This table holds calculated values, not measured ones: the mean nearest-neighbour distance and formation energy of 10 crystals of space group P6_3/mmc, obtained with MACE-MPA-0 in MACE. I did not calculate the mean atomic mass. It comes directly from the chemical formula.

```
crystal  mean nearest-neighbour distance (Å)  mean atomic mass (u)  formation energy (eV/atom)
BaMg2                                 3.4234                  62.0                       -0.08
Na2CdSn                               3.1175                  69.3                       -0.20
LiMgSn                                2.9453                  50.0                       -0.25
Ti3In                                 2.9257                  64.6                       -0.14
MgAu3                                 2.8997                 153.8                       -0.40
InAg2                                 2.8382                 110.2                       -0.01
CrSb                                  2.6909                  86.9                        0.42
InSn2N                                2.6870                  91.6                        0.31
Na2O                                  2.4183                  20.7                       -1.14
ScTaN2                                2.2125                  63.5                       -1.71
```

If I sort the crystals by mean nearest-neighbour distance, the formation energies show no clear pattern along the list. The largest mean nearest-neighbour distance in the table belongs to BaMg2, at 3.4234 Å, and the smallest to ScTaN2, at 2.2125 Å.